# Table of lattice parameter b, Fermi velocity and lattice parameter c for crystals of space group Immm

This table holds calculated lattice parameter b, Fermi velocity and lattice parameter c for 15 crystals of space group Immm. The method is LDA, the program SIESTA.

```
crystal   b (Å)  mean Fermi velocity (×10⁵ m/s)   c (Å)
TiMo3    4.3781                           5.328  8.8200
TiAl2    3.6855                           3.260  9.1493
Rh2Ru    3.7540                           5.137  7.9712
Al2Cu    3.7033                          11.047  8.1964
NiCu2    3.4833                           4.836  7.3788
Al2Ni    3.1463                           7.710  7.8715
Rh2Ir    3.7704                           5.160  8.0012
NiRh2    3.6055                           2.779  7.7476
In2Pd    3.6156                          11.672  8.7492
Pt2Mo    3.9123                           5.420  8.2115
TaPd2    3.8156                           5.505  8.2961
Cu2Pt    3.5435                           6.719  7.8236
NiRu2    3.6048                           3.935  7.7003
TiPd2    3.4556                           3.939  8.4283
PdRh2    3.7683                           3.282  8.0305
```

Across this table, lattice parameter c and Fermi velocity are not clearly related.